For 14 films with (10-10) faces, the electron affinity and ionisation energy given below were calculated with HSE06@PBE using GPAW. The geometries used here come from an earlier relaxation with PBEsol.

| crystal | crystal structure | film | electron affinity (eV) | ionisation energy (eV) |
|---|---|---|---|---|
| ZrSiC2(10-10) | P6_3mc | 8.5 Å | 2.7 | 3.445 |
| BaP2C(10-10) | R-3m | 4.5 Å | 2.7 | 4.682 |
| SiGe(10-10) | wurtzite | 10.1 Å, H-capped | 3.3 | 4.750 |
| InP(10-10) | wurtzite | 14.4 Å | 3.9 | 5.522 |
| CdTe(10-10) | wurtzite | 15.8 Å | 3.8 | 5.657 |
| GaP(10-10) | wurtzite | 10.0 Å | 3.5 | 5.658 |
| AlP(10-10) | wurtzite | 16.7 Å | 3.6 | 6.158 |
| CdSe(10-10) | wurtzite | 11.2 Å | 4.3 | 6.215 |
| LiAgCl2(10-10) | R-3m | 4.3 Å | 3.4 | 6.337 |
| ZnS(10-10) | wurtzite | 9.8 Å | 3.3 | 6.771 |
| CsRbCl2(10-10) | P-3m1 | 8.0 Å | 1.5 | 7.272 |
| AgCl(10-10) | wurtzite | 10.9 Å | 4.7 | 7.500 |
| BeO(10-10) | wurtzite | 18.7 Å | 1.1 | 8.450 |
| K2GeF6(10-10) | P-3m1 | 19.5 Å | 0.9 | 9.224 |

Of all entries, the highest ionisation energy belongs to K2GeF6(10-10) (9.224 eV) and the lowest ionisation energy to ZrSiC2(10-10) (3.445 eV). In these crystals, the electron affinity and the ionisation energy do not appear to be related in any clear way.